## Crystals that contain zirconium: Debye temperature, density and volume per atom

Let us work through a set of 10 crystals that contain zirconium. Their Debye temperature, density and volume per atom were calculated with UPET at the PET-OMAD-S level and are listed below.

| crystal | elastic Debye temperature (K) | density (g/cm³) | volume per atom (Å³) |
|---|---|---|---|
| ZrAl2B6 (R-3m) | 907 | 4.2 | 9.2 |
| ZrTa2B6 (R-3m) | 682 | 10.3 | 9.3 |
| Zr2TiN3 (Immm) | 653 | 6.8 | 11.0 |
| Y3ZrB8 (P6/mmm) | 788 | 5.4 | 11.3 |
| Zr3CN2 (C2/m) | 645 | 7.2 | 12.1 |
| Zr5C2N3 (R-3m) | 651 | 7.1 | 12.2 |
| ZrAlCu2 (Heusler) | 324 | 6.9 | 14.7 |
| ZrHfSi2SeS (Imm2) | 425 | 7.1 | 17.1 |
| ZrSe (WC type) | 402 | 7.3 | 19.4 |
| ZrSe2 (P2_1/c) | 277 | 6.1 | 22.4 |

If we sort by Debye temperature, ZrAl2B6 comes out on top with 907 K and ZrSe2 ends up last with 277 K. Here the two properties run against each other: where the volume per atom is larger, the Debye temperature is usually lower. A departure from this is found for Y3ZrB8 and ZrTa2B6. Although the volume per atom of Y3ZrB8 is larger (11.3 Å³ versus 9.3 Å³), its Debye temperature is higher (788 K versus 682 K).